Maximum shift of a host atom, outward shift of the neighbours and defect formation energy for a set of sulfur vacancies

Given below are maximum shift of a host atom, outward shift of the neighbours and defect formation energy of 6 sulfur vacancies, as calculated with PET-MAD-S 1.6+D3(BJ) using UPET 0.3.1.

| crystal | crystal structure | defect | max. shift of a host atom (Å) | mean outward shift of neighbours (Å) | defect formation energy (eV) |
|---|---|---|---|---|---|
| TiS3 | P2_1/m | S vacancy (site 3 of 3), −1% biaxial strain in the (001) plane, cell of 31 atoms | 0.9 | −0.93 | −1.216 |
| ZnCdSeS | P3m1 | S vacancy, cell of 35 atoms | 0.9 | −0.02 | 3.585 |
| GeS2 | I-42d | S vacancy, cell of 29 atoms | 0.5 | −0.33 | 0.915 |
| Mo4Te3S5 | Cm | S vacancy (site 5 of 5), cell of 23 atoms | 0.2 | 0.07 | 3.182 |
| W4SeS7 | – | S vacancy (site 3 of 3), sheet, cell of 35 atoms | 0.1 | 0.01 | 3.427 |
| WMo3Se4S4 | Cm | S vacancy (site 3 of 4), cell of 23 atoms | 0.1 | 0.05 | 3.370 |

The largest outward shift of the neighbours is found for the S vacancy in Mo4Te3S5 (0.07 Å), the smallest for the S vacancy in TiS3 (−0.93 Å). Where the maximum shift of a host atom is larger, the outward shift of the neighbours is usually smaller.

Compare the S vacancy in Mo4Te3S5 (maximum shift of a host atom 0.2 Å, outward shift of the neighbours 0.07 Å) with the S vacancy in W4SeS7 (maximum shift of a host atom 0.1 Å, outward shift of the neighbours 0.01 Å). The S vacancy in Mo4Te3S5 has the larger maximum shift of a host atom, yet the larger outward shift of the neighbours. A mean outward shift of the neighbours of 0.01 Å is found for the 3 crystals that contain selenium, against −0.40 Å for the rest.

The defects carry no charge. Atoms are exchanged with the pure elements in the energies given.